## Worked example: mean nearest-neighbour distance, effective hole mass and band gap of crystals that contain lithium

The table below lists the mean nearest-neighbour distance, effective hole mass and band gap of 8 crystals that contain lithium, all calculated with LDA in GPAW 26.7.0.

```
crystal,structure,mean nearest-neighbour distance (Å),hole mass (mₑ),band gap (eV)
LiNbS2,P6_3/mmc,2.4699,0.57,0.630
NaLi2Sb,Heusler,2.8830,0.24,0.651
SrLiP,P-62m,2.8382,0.28,1.150
LiInTe2,I-42d,2.7044,0.34,1.493
Na2LiY3S6,C2/m,2.7064,0.64,1.951
LiAlBr4,Cmmm,2.4797,0.97,2.282
Li2MoGeO6,R-3,1.8936,1.91,2.476
Li2SbPO6,R-3,1.7731,2.11,2.712
```

In this set, no crystal has a band gap above that of Li2SbPO6 (2.712 eV), and none has one below that of LiNbS2 (0.630 eV). Crystals with a larger effective hole mass mostly have a larger band gap as well. Check LiNbS2 and SrLiP for yourself. LiNbS2 has the larger effective hole mass (0.57 mₑ, against 0.28 mₑ for SrLiP), yet its band gap (0.630 eV) is smaller than that of SrLiP (1.150 eV).